### Computed minimum direct gaps of selected crystals that contain cadmium

Using FLEUR with PBE+SOC, the minimum direct gaps of 7 crystals that contain cadmium were calculated, and they are listed in the following table. All structures used here had first been relaxed with PBEsol. The mean atomic mass in the table is not a calculated result but follows directly from the formula.

| crystal | mean atomic mass (u) | minimum direct gap (eV) |
|---|---|---|
| CdTe (zinc blende) | 120.00 | 0.5 |
| CdSe (zinc blende) | 95.69 | 0.5 |
| CdS (NiAs type) | 72.23 | 0.7 |
| CdS (zinc blende) | 72.23 | 1.1 |
| CdS (wurtzite) | 72.23 | 1.2 |
| CaCdO2 (P4/mmm) | 46.12 | 1.3 |
| CdF2 (fluorite) | 50.14 | 3.5 |

Crystals with a larger minimum direct gap mostly have a lower mean atomic mass. Compared with CaCdO2, CdF2 has a larger minimum direct gap (3.5 eV against 1.3 eV) but a higher mean atomic mass (50.14 u against 46.12 u), which runs against the trend.